# Table of gap between filled and empty levels and maximum atomic spin moment for point defects in crystals that contain antimony

Calculations with HSE06@PBE in GPAW give the gap between filled and empty levels and maximum atomic spin moment of the 10 point defects in crystals that contain antimony listed below. The geometries are those obtained by relaxing each crystal with PBE.

| crystal | crystal structure | defect | gap between filled and empty levels (eV) | max. spin moment of an atom (μB) |
|---|---|---|---|---|
| KSbO3 | R-3 | Mo-doped, cell of 40 atoms | 1.41 | 0.67 |
| KNaSb2O6 | R3 | Sb vacancy (site 1 of 2), cell of 29 atoms | 1.70 | 0.53 |
| NaSbO3 | Fd-3m | Sb vacancy, cell of 39 atoms | 1.33 | 0.43 |
| Li2NbSbO6 | R3 | Nb vacancy, cell of 39 atoms | 0.66 | 0.40 |
| Ta3SbO10 | Pm | 5% N | 2.19 | 0.33 |
| Cs3BiSbBr9 | P3m1 | Br vacancy (next to 1 Sb), cell of 27 atoms | 1.27 | 0.30 |
| KSbP2S7 | C2 | Sb-on-S antisite (site 1 of 4), cell of 33 atoms | 1.29 | 0.28 |
| KSbS2 | C2/c | S-on-Sb antisite, cell of 32 atoms | 0.92 | 0.24 |
| K6BiSbS8 | Cm | 16.7% Sr | 0.70 | 0.13 |
| Na3Sb | P6_3/mmc | Pb-doped, cell of 24 atoms | 0.46 | 0.12 |

The maximum atomic spin moment ranges from 0.12 μB for Pb-doped Na3Sb to 0.67 μB for Mo-doped KSbO3. The gap between filled and empty levels and the maximum atomic spin moment tend to rise together: a larger gap between filled and empty levels usually comes with a larger maximum atomic spin moment. Compare the Sb-on-S antisite in KSbP2S7 with the Nb vacancy in Li2NbSbO6: a larger gap between filled and empty levels for the Sb-on-S antisite in KSbP2S7 (1.29 eV against 0.66 eV) comes with a smaller maximum atomic spin moment (0.28 μB against 0.40 μB). Among the 5 crystals that contain oxygen, the mean maximum atomic spin moment is 0.47 μB. The other crystals give a mean of 0.21 μB.